## Density of states near the Fermi level, formation energy and volume per atom of crystals that contain manganese

The table lists the density of states near the Fermi level, formation energy and volume per atom of 13 crystals that contain manganese. All values were calculated with LDA in Quantum ESPRESSO. With LDA, calculated volumes are usually a little below measured ones. This makes the densities a little too high.

\begin{tabular}{lrrr}
\hline
crystal & DOS within 0.2 eV of the Fermi level (states/eV per atom) & formation energy (eV/atom) & volume per atom (Å³) \\
\hline
MnNi3B2C2 (P-6m2) & 0.599 & 0.251 & 7.847 \\
Mn6NiPtN2 (P4/mmm) & 1.157 & -0.363 & 9.823 \\
MnPd3B2C2 (P-6m2) & 0.358 & 0.454 & 9.927 \\
Mn6ZnGaN2 (Fm-3m) & 0.867 & -0.437 & 10.042 \\
MnFe (CsCl type) & 1.169 & 0.102 & 10.303 \\
MnSi (CsCl type) & 0.905 & -0.464 & 10.338 \\
MnCu2 (P-3m1) & 0.979 & 0.200 & 10.596 \\
La2MnFeO6 (Fm-3m) & 0.413 & -2.867 & 10.793 \\
ScMn2CrN (P4/mmm) & 1.066 & -0.431 & 10.968 \\
La2TiMnO6 (Fm-3m) & 0.289 & -3.305 & 11.036 \\
MnAu3B2C2 (P-6m2) & 0.493 & 1.002 & 11.453 \\
MnNiAg2 (P4/mmm) & 0.584 & 0.395 & 13.928 \\
MnAs (NiAs type) & 0.918 & -0.166 & 14.029 \\
\hline
\end{tabular}

Knowing the volume per atom of a crystal in this table says little about its formation energy. A similar volume per atom does not mean a similar formation energy. ScMn2CrN has 10.968 Å³ and -0.431 eV/atom, while La2TiMnO6 has 11.036 Å³ and -3.305 eV/atom.